For 11 crystals of three elements, the formation energy, density and volume per atom were computed at the PBEsol+D3(BJ) level with GPAW 26.7.0. The table gives the results. No calculation was needed for the mean atomic mass, which follows from the formula.

```
crystal   structure  mean atomic mass (u)  formation energy (eV/atom)  density (g/cm³)  volume per atom (Å³)
AlGaO3          R3c                    29                       −2.55              5.2                   9.2
Na3LiO2       Pn-3m                    18                       −1.40              2.4                  12.3
MgCdSe2       P-6m2                    74                       −0.77              4.9                  24.8
Zn2SeS        P-4m2                    60                       −0.73              5.0                  20.1
ZnPbS2         R-3m                    84                       −0.61              7.1                  19.6
BaSr2Hg3      P-3m1                   152                       −0.60              8.5                  29.9
Al4P3N         Amm2                    27                       −0.55              2.6                  17.2
GaAlAs2        P3m1                    62                       −0.30              4.6                  22.4
Ga2SbAs      Pmn2_1                    84                       −0.15              5.6                  24.9
Si3Sn2C        P321                    56                        0.19              4.8                  19.4
Si6SnC5        P31m                    29                        0.25              3.9                  12.3
```

Knowing the formation energy of a crystal here says little about its volume per atom. ZnPbS2 and BaSr2Hg3 nearly match in formation energy (−0.61 eV/atom and −0.60 eV/atom). In volume per atom they are clearly apart, with 19.6 Å³ for ZnPbS2 and 29.9 Å³ for BaSr2Hg3. No crystal in the table exceeds the formation energy of Si6SnC5, and none falls below that of AlGaO3.